Calculations with PBE in GPAW gave the minimum direct gap, lattice parameter c and mean nearest-neighbour distance of 9 crystals with the rutile structure that contain fluorine, which are collected in the table below.

| crystal | minimum direct gap (eV) | c (Å) | mean nearest-neighbour distance (Å) |
|---|---|---|---|
| SnF2 | 2.8 | 3.844 | 2.3986 |
| CaF2 | 6.7 | 3.589 | 2.2775 |
| CdF2 | 2.9 | 3.548 | 2.2531 |
| MnF2 | 2.2 | 3.352 | 2.1432 |
| ZnF2 | 3.5 | 3.172 | 2.0645 |
| NiF2 | 1.3 | 3.126 | 2.0295 |
| CoF2 | 0.7 | 3.243 | 2.0267 |
| MgF2 | 6.8 | 3.091 | 2.0159 |
| FeF2 | 0.4 | 3.384 | 2.0143 |

The mean nearest-neighbour distance and the lattice parameter c generally rose together: a larger mean nearest-neighbour distance mostly went with a larger lattice parameter c. Compared with FeF2, ZnF2 had a larger mean nearest-neighbour distance, 2.0645 Å against 2.0143 Å, and yet a smaller lattice parameter c, 3.172 Å against 3.384 Å, contrary to the tendency. The lattice parameter c ranged from 3.091 Å for MgF2 to 3.844 Å for SnF2.